The following table holds the ionisation energy, electron affinity and band gap of 15 films with (010) faces. The values come from calculations in the unnamed plane-wave code with PBE.

```
crystal	crystal structure	film	ionisation energy (eV)	electron affinity (eV)	band gap (eV)
Ag2O3(010)	Fdd2	9.7 Å	6.603	6.41	0.198
SiGeO4(010)	P2_1/c	6.6 Å	8.454	5.57	2.887
ZnCd3O4(010)	C2/m	4.9 Å	4.923	4.85	0.000
AlGaIn2P4(010)	Cm	6.1 Å	5.411	4.73	0.679
Ga4SbAs2P(010)	Cm	6.2 Å	4.978	4.68	0.295
LiLa2RuO6(010)	P2_1/c	11.6 Å	5.016	4.55	0.469
BiSeCl(010)	Pnma	6.2 Å	5.769	4.26	1.514
Al5Ga5In5Sb6As9(010)	–	10 Å, Sb at the surface	4.347	4.07	0.278
Al3Ga3Sb2As4(010)	Cm	18.8 Å	4.695	4.05	0.643
ZrTiN2O(010)	Cc	8.1 Å	5.707	3.94	1.768
Mg2ZnSi3N6(010)	Cm	4.6 Å	5.036	3.91	1.130
YGaIn2N4(010)	Cm	3.6 Å	4.190	2.76	1.430
YScAlInN4(010)	Cm	7.0 Å	4.201	2.76	1.443
Ba3P4(010)	Fdd2	13.8 Å	2.835	2.32	0.512
ZrO2(010)	P2_1/c	10.5 Å	3.647	1.66	1.989
```

As a tendency, the crystals with the larger electron affinities also have the higher ionisation energies. ZnCd3O4(010) and ZrTiN2O(010) depart from this tendency. The electron affinity of ZnCd3O4(010) is larger (4.85 eV against 3.94 eV), but its ionisation energy is lower (4.923 eV against 5.707 eV). Of all entries, Ag2O3(010) has the largest electron affinity (6.41 eV) and ZrO2(010) the smallest electron affinity (1.66 eV).